This table covers 11 films that contain germanium. Their electron affinity, ionisation energy and band gap were calculated with PBE using GPAW. The geometries used here come from an earlier relaxation with PBEsol.

| crystal | crystal structure | film | electron affinity (eV) | ionisation energy (eV) | band gap (eV) |
|---|---|---|---|---|---|
| BaGe3(10-11) | P6_3/mmc | 3.8 Å | 3.12 | 3.66 | 0.54 |
| Si3Ge(001) | P2/m | 20.1 Å, H-capped | 3.59 | 4.24 | 0.65 |
| Ge3Sn2Te3Se2(010) | Cm | 8.3 Å | 3.78 | 4.40 | 0.62 |
| Ge2SnTe2Se(11-20) | P3m1 | 6.3 Å | 4.01 | 4.51 | 0.50 |
| SiGeSn(001) | C2/m | 10.6 Å, H-capped | 3.65 | 4.55 | 0.90 |
| GeSe(11-20) | R3m | 3.9 Å | 3.82 | 4.86 | 1.04 |
| Si5Ge4C(100) | Imm2 | 3.7 Å | 4.26 | 4.98 | 0.72 |
| Ge2SiN4(010) | P2_1/m | 7.6 Å | 4.82 | 5.86 | 1.04 |
| Li2GeO3(110) | Cmc2_1 | 4.8 Å | 2.45 | 5.91 | 3.46 |
| SiGeN2O(010) | Cc | 5.6 Å | 4.24 | 6.35 | 2.10 |
| SiGeO4(100) | Pmn2_1 | 8.4 Å | 5.67 | 6.84 | 1.17 |

- In most cases, a crystal whose band gap is larger also has a higher ionisation energy.
- Compared with Ge2SnTe2Se(11-20), Si3Ge(001) has a larger band gap, 0.65 eV against 0.50 eV. Even so, its ionisation energy of 4.24 eV is lower than that of Ge2SnTe2Se(11-20), 4.51 eV.
- In this set the band gap is largest for Li2GeO3(110) (3.46 eV) and smallest for Ge2SnTe2Se(11-20) (0.50 eV).
- Split by whether they contain oxygen, the crystals give mean band gaps of 2.24 eV for the 3 that do and 0.75 eV for the others.